### Crystals of space group Ia-3: volumes per atom

VASP 6.6.1 calculations with PBE provided the volumes per atom of the 14 crystals of space group Ia-3 in the table. The mean atomic mass is not a result of the calculations. It follows from the chemical formula. PBE usually gives volumes slightly larger than measured ones, and densities correspondingly slightly too low.

| crystal | mean atomic mass (u) | volume per atom (Å³) |
|---|---|---|
| Ca | 40.1 | 50.6 |
| Bi | 209.0 | 43.0 |
| Na | 23.0 | 42.7 |
| Br | 79.9 | 35.0 |
| Cd | 112.4 | 32.2 |
| Ga | 69.7 | 22.4 |
| Ge | 72.6 | 22.0 |
| Re | 186.2 | 20.1 |
| P | 31.0 | 18.5 |
| Si | 28.1 | 18.4 |
| Cu | 63.5 | 16.1 |
| V | 50.9 | 15.6 |
| Ni | 58.7 | 14.1 |
| In2O3 | 55.5 | 13.6 |

The volume per atom ranges from 13.6 Å³ for In2O3 to 50.6 Å³ for Ca. No clear relation between the volume per atom and the mean atomic mass is apparent in the table. Although their volume per atom is almost equal, 43.0 Å³ for Bi and 42.7 Å³ for Na, the two differ clearly in mean atomic mass: 209.0 u against 23.0 u.